# Results: shear modulus, mean nearest-neighbour distance and maximum zone-centre phonon frequency without LO shift of crystals of space group P2/m that contain oxygen

The table below lists the shear modulus, mean nearest-neighbour distance and maximum zone-centre phonon frequency without LO shift of 10 crystals of space group P2/m that contain oxygen, as calculated with MACE-MPA-0+D3(BJ) in MACE 0.3.16. Whether each of these crystals can be synthesised is not established by such calculations. Some are known only as hypothetical structures.

```json
[
  {"crystal": "Mg4ZrSnO8", "shear modulus (GPa)": 79.3, "mean nearest-neighbour distance (Å)": 2.043, "max. phonon at Γ, no LO shift (cm⁻¹)": 682.0},
  {"crystal": "BaSrP4O12", "shear modulus (GPa)": 76.6, "mean nearest-neighbour distance (Å)": 1.805, "max. phonon at Γ, no LO shift (cm⁻¹)": 903.5},
  {"crystal": "ScInCu2O4", "shear modulus (GPa)": 35.9, "mean nearest-neighbour distance (Å)": 1.919, "max. phonon at Γ, no LO shift (cm⁻¹)": 639.6},
  {"crystal": "Mg4GeSnO8", "shear modulus (GPa)": 90.1, "mean nearest-neighbour distance (Å)": 1.985, "max. phonon at Γ, no LO shift (cm⁻¹)": 699.5},
  {"crystal": "HfGeSn2O8", "shear modulus (GPa)": 96.7, "mean nearest-neighbour distance (Å)": 2.005, "max. phonon at Γ, no LO shift (cm⁻¹)": 752.2},
  {"crystal": "AgSbH4O4", "shear modulus (GPa)": 14.6, "mean nearest-neighbour distance (Å)": 1.253, "max. phonon at Γ, no LO shift (cm⁻¹)": 3667.7},
  {"crystal": "AgAsH4O4", "shear modulus (GPa)": 14.9, "mean nearest-neighbour distance (Å)": 1.237, "max. phonon at Γ, no LO shift (cm⁻¹)": 3676.3},
  {"crystal": "HfSi2GeO8", "shear modulus (GPa)": 156.1, "mean nearest-neighbour distance (Å)": 1.824, "max. phonon at Γ, no LO shift (cm⁻¹)": 880.6},
  {"crystal": "ZnCdH4O4", "shear modulus (GPa)": 26.6, "mean nearest-neighbour distance (Å)": 1.222, "max. phonon at Γ, no LO shift (cm⁻¹)": 3715.3},
  {"crystal": "Mg4TiSnO8", "shear modulus (GPa)": 90.2, "mean nearest-neighbour distance (Å)": 2.007, "max. phonon at Γ, no LO shift (cm⁻¹)": 701.0}
]
```

- In general, the shear modulus is higher where the mean nearest-neighbour distance is larger.
- This does not hold for Mg4ZrSnO8 compared with HfSi2GeO8. With a larger mean nearest-neighbour distance, 2.043 Å versus 1.824 Å, Mg4ZrSnO8 nonetheless has a lower shear modulus, 79.3 GPa versus 156.1 GPa.
- Of the crystals listed, HfSi2GeO8 has the highest shear modulus, 156.1 GPa, and AgSbH4O4 has the lowest shear modulus, 14.6 GPa.
- The mean shear modulus is 18.7 GPa among the 3 crystals that contain hydrogen and 89.3 GPa among those that do not.